Listed here are 18 crystals that contain germanium together with their densities of states near the Fermi level, as calculated in CP2K 2026.2 at the LDA level. The crystal structures were relaxed beforehand with PBEsol. The mean atomic mass is not a calculated result but follows directly from the formula.

| crystal | structure | mean atomic mass (u) | DOS within 0.2 eV of the Fermi level (states/eV per atom) |
|---|---|---|---|
| ZnGeB4 | Pmmm | 30.2 | 0.22 |
| Si2GeC2 | R3m | 30.6 | 0.13 |
| Sc2CuGeN4 | P-6m2 | 35.3 | 0.44 |
| Si2Ge3C3 | Pm | 38.8 | 0.06 |
| Cr4AlGeC2 | P-6m2 | 41.5 | 0.90 |
| V2GeO | Cmmm | 47.6 | 0.73 |
| TiSiGe | F222 | 49.5 | 0.36 |
| CoNi3Si2Ge2 | Pm | 54.6 | 0.29 |
| Cr3Ge | Pm-3n | 57.2 | 0.74 |
| Ni2Ge | P6_3/mmc | 63.3 | 0.60 |
| AlMoGe | P3_212 | 65.2 | 0.57 |
| MoSiGe | I4mm | 65.6 | 0.13 |
| CoGe | C2/m | 65.8 | 0.56 |
| Ti2Ga2GeSn | P4mm | 71.1 | 0.65 |
| SiGe3Sn2 | P3m1 | 80.6 | 0.04 |
| GaGeSbSe4 | I-4m2 | 82.9 | 0.20 |
| LaTiGe2 | Cmcm | 83.0 | 0.65 |
| GeSb2Te4 | R-3m | 118.1 | 0.32 |

Knowing the mean atomic mass of a crystal in this set gives little indication of its density of states near the Fermi level. The 6 crystals that contain silicon have a mean density of states near the Fermi level of 0.17 states/eV per atom. For the remainder the mean is 0.55 states/eV per atom. A similar mean atomic mass does not guarantee a similar density of states near the Fermi level: GaGeSbSe4 and LaTiGe2 have a mean atomic mass of 82.9 u and 83.0 u, but a density of states near the Fermi level of 0.20 states/eV per atom and 0.65 states/eV per atom.